Computed values for sheets that contain germanium: band gap, mean nearest-neighbour distance and ionisation energy

With LDA in VASP, the band gap, mean nearest-neighbour distance and ionisation energy were calculated for 6 sheets that contain germanium. The results are listed in the table.

```
crystal                  form  band gap (eV)  mean nearest-neighbour distance (Å)  ionisation energy (eV)
Sc2GeTe4         single layer          0.650                               2.8465                   5.404
GeBi2Te4         single layer          0.918                               2.9931                   5.326
Ge4Te2SeS        single layer          0.757                               2.5519                   4.319
MgGe2O3          single layer          2.482                               1.9599                   4.942
GeC        parallel, C over C          1.383                               1.8601                   4.952
GeS              single layer          1.188                               2.3643                   4.677
```

Crystals with a larger mean nearest-neighbour distance mostly have a smaller band gap. This is a tendency, not a strict rule. GeBi2Te4 is an exception. Its mean nearest-neighbour distance is larger than that of Sc2GeTe4 (2.9931 Å against 2.8465 Å). Yet its band gap, 0.918 eV, is larger than that of Sc2GeTe4, 0.650 eV. Of all entries, the mean nearest-neighbour distance of GeBi2Te4 is largest (2.9931 Å). That of GeC is smallest (1.8601 Å).